### Crystals of space group R3m: band gap on the k-point mesh and net spin moment per atom

The band gap on the k-point mesh and net spin moment per atom shown here were obtained from r2SCAN calculations in VASP for 8 crystals of space group R3m. For the geometry, structures that had previously been relaxed with PBE+U were used. Zero stands for any gap under 0.1 eV. The column with the mean atomic mass was added from the formulas and was not an output of the calculations.

| crystal | gap on the k-point mesh (eV) | mean atomic mass (u) | net moment per atom (μB) |
|---|---|---|---|
| Li2Cr3OsO8 | 0.97 | 34.9 | 0.0 |
| Co3Ni2AgO8 | 0.00 | 37.9 | 0.1 |
| Li3MnF7 | 2.32 | 19.0 | 0.3 |
| LiCo2Rh3O8 | 0.00 | 40.1 | 0.3 |
| BaV3O6 | 0.00 | 38.6 | 0.5 |
| LiCr3Fe2O8 | 1.05 | 28.8 | 0.6 |
| LiFe3Co2O8 | 0.00 | 30.0 | 0.8 |
| Cr3AsO7 | 0.28 | 31.2 | 0.8 |

The 3 crystals that contain cobalt had a mean band gap on the k-point mesh of 0.00 eV, while the mean for the remaining crystals was 0.92 eV. When the crystals were compared, those with a higher mean atomic mass mostly had a smaller band gap on the k-point mesh. Li2Cr3OsO8 and LiFe3Co2O8 went against this. With 34.9 u, Li2Cr3OsO8 had a higher mean atomic mass than LiFe3Co2O8, which had 30.0 u. Even so, the band gap on the k-point mesh of Li2Cr3OsO8, 0.97 eV, was larger than that of LiFe3Co2O8, 0.00 eV.